**Crystals of space group P-3m1, with calculated net spin moment per atom and formation energy**

The following 7 crystals of space group P-3m1 were calculated with PBE in GPAW 26.7.0, and the table reports their net spin moment per atom and formation energy.

| crystal | net moment per atom (μB) | formation energy (eV/atom) |
|---|---|---|
| LiVS2 | 0.50 | -1.1067 |
| VAuTe2 | 0.00 | -0.0984 |
| CoCu2 | 0.52 | 0.1022 |
| Fe5Pt | 2.27 | 0.0746 |
| NbCr2C3 | 0.47 | -0.0963 |
| Mn3CoTe4 | 1.64 | -0.0411 |
| Mn2CdTe3 | 0.00 | -0.1313 |

There is a general tendency for the formation energy to increase along with the net spin moment per atom, with some departures from it. The trend does not hold for LiVS2 and VAuTe2. Although the net spin moment per atom of LiVS2 is larger (0.50 μB compared with 0.00 μB), its formation energy of -1.1067 eV/atom is lower than the -0.0984 eV/atom of VAuTe2. The formation energies range from -1.1067 eV/atom for LiVS2 to 0.1022 eV/atom for CoCu2.